# Table of mean nearest-neighbour distance and surface energy for films with (001) faces

For 14 films with (001) faces, the mean nearest-neighbour distance and surface energy were calculated with PBE in VASP. The results follow.

```json
[
  {"crystal": "BaO2(001)", "crystal structure": "I4/mmm", "film": "13.8 Å", "mean nearest-neighbour distance (Å)": 1.90, "surface energy (J/m²)": 0.22},
  {"crystal": "In(001)", "crystal structure": "bcc", "film": "7.6 Å", "mean nearest-neighbour distance (Å)": 3.27, "surface energy (J/m²)": 0.33},
  {"crystal": "PdPtTe2(001)", "crystal structure": "C2/m", "film": "20.3 Å", "mean nearest-neighbour distance (Å)": 2.60, "surface energy (J/m²)": 0.58},
  {"crystal": "NiO(001)", "crystal structure": "rock salt", "film": "12.6 Å", "mean nearest-neighbour distance (Å)": 2.06, "surface energy (J/m²)": 0.62},
  {"crystal": "YAs(001)", "crystal structure": "rock salt", "film": "8.7 Å", "mean nearest-neighbour distance (Å)": 2.86, "surface energy (J/m²)": 0.66},
  {"crystal": "InN(001)", "crystal structure": "rock salt", "film": "11.8 Å", "mean nearest-neighbour distance (Å)": 2.34, "surface energy (J/m²)": 0.74},
  {"crystal": "AlAg(001)", "crystal structure": "I4_1/amd", "film": "6.3 Å", "mean nearest-neighbour distance (Å)": 2.86, "surface energy (J/m²)": 0.92},
  {"crystal": "PdSi(001)", "crystal structure": "P4/nmm", "film": "10.1 Å", "mean nearest-neighbour distance (Å)": 2.45, "surface energy (J/m²)": 0.93},
  {"crystal": "ZrTi4N5(001)", "crystal structure": "I4/m", "film": "8.7 Å", "mean nearest-neighbour distance (Å)": 2.05, "surface energy (J/m²)": 1.24},
  {"crystal": "MnGe(001)", "crystal structure": "P2_13", "film": "9.5 Å", "mean nearest-neighbour distance (Å)": 2.45, "surface energy (J/m²)": 1.31},
  {"crystal": "RhSi(001)", "crystal structure": "P2_13", "film": "9.4 Å", "mean nearest-neighbour distance (Å)": 2.45, "surface energy (J/m²)": 1.37},
  {"crystal": "CoNiSiGe(001)", "crystal structure": "P2_1/m", "film": "5.9 Å", "mean nearest-neighbour distance (Å)": 2.28, "surface energy (J/m²)": 1.56},
  {"crystal": "AlCo(001)", "crystal structure": "P2_13", "film": "4.6 Å", "mean nearest-neighbour distance (Å)": 2.36, "surface energy (J/m²)": 1.95},
  {"crystal": "Fe(001)", "crystal structure": "bcc", "film": "9.9 Å", "mean nearest-neighbour distance (Å)": 2.44, "surface energy (J/m²)": 2.53}
]
```

The surface energy and the mean nearest-neighbour distance show no evident connection here. No crystal in the table exceeds the surface energy of Fe(001), which is 2.53 J/m². None falls below that of BaO2(001), which is 0.22 J/m².